A comparison of formation energy, density and mean nearest-neighbour distance in crystals that contain platinum

Calculations with PBEsol in VASP provided the formation energy, density and mean nearest-neighbour distance of 20 crystals that contain platinum, which are presented in the following table. The mean atomic mass requires no calculation of the kind reported here, since it is fixed by the chemical formula.

| crystal | structure | formation energy (eV/atom) | mean atomic mass (u) | density (g/cm³) | mean nearest-neighbour distance (Å) |
|---|---|---|---|---|---|
| LuPtSb | half-Heusler | -1.179 | 164 | 12.151 | 2.79 |
| YFePt4 | P-6m2 | -0.525 | 154 | 14.896 | 2.68 |
| PdPtTe4 | Pca2_1 | -0.317 | 135 | 9.476 | 2.71 |
| Ni3Pt3Sn2 | P-4m2 | -0.345 | 125 | 14.409 | 2.69 |
| Ni2PdPt2 | Cm | -0.031 | 123 | 15.419 | 2.60 |
| Al3PdPt3Ge | P1 | -0.855 | 106 | 12.032 | 2.59 |
| PdPtSe4 | P2/m | -0.372 | 103 | 8.759 | 2.51 |
| Cu3Ag3Pt | Cmcm | -0.017 | 101 | 11.884 | 2.62 |
| LuNiPtSi2 | I4mm | -0.874 | 97 | 10.397 | 2.45 |
| Al4NiPt3 | R3 | -0.954 | 94 | 11.230 | 2.51 |
| NiPtSi | P6_3/mmc | -0.536 | 94 | 12.587 | 2.42 |
| MnNi2Pt | Cmmm | -0.102 | 92 | 12.407 | 2.57 |
| Fe3Ni3Pt2 | P4mm | -0.117 | 92 | 12.633 | 2.54 |
| Cs4PdPtC4 | P-3m1 | -0.001 | 88 | 5.176 | 2.21 |
| AlCu2Pt | Heusler | -0.360 | 87 | 11.173 | 2.56 |
| Co2Ni2Pt | R3m | 0.046 | 86 | 12.297 | 2.46 |
| Co2Ni4PdPt | Pmmm | 0.003 | 82 | 11.686 | 2.54 |
| Al3NiCuPt | P4mm | -0.619 | 66 | 8.478 | 2.54 |
| CoNiPtSi3 | Pmm2 | -0.418 | 66 | 8.195 | 2.32 |
| Co3PtRuSi10 | Imm2 | -0.518 | 50 | 6.143 | 2.32 |

- Crystals with a larger mean nearest-neighbour distance tend to have a higher mean atomic mass as well, although the trend is not without exceptions.
- An exception is AlCu2Pt. Its mean nearest-neighbour distance (2.56 Å) is larger than that of LuNiPtSi2 (2.45 Å), yet its mean atomic mass, 87 u, is lower than the 97 u of LuNiPtSi2.
- The mean nearest-neighbour distance ranges from 2.21 Å for Cs4PdPtC4 to 2.79 Å for LuPtSb.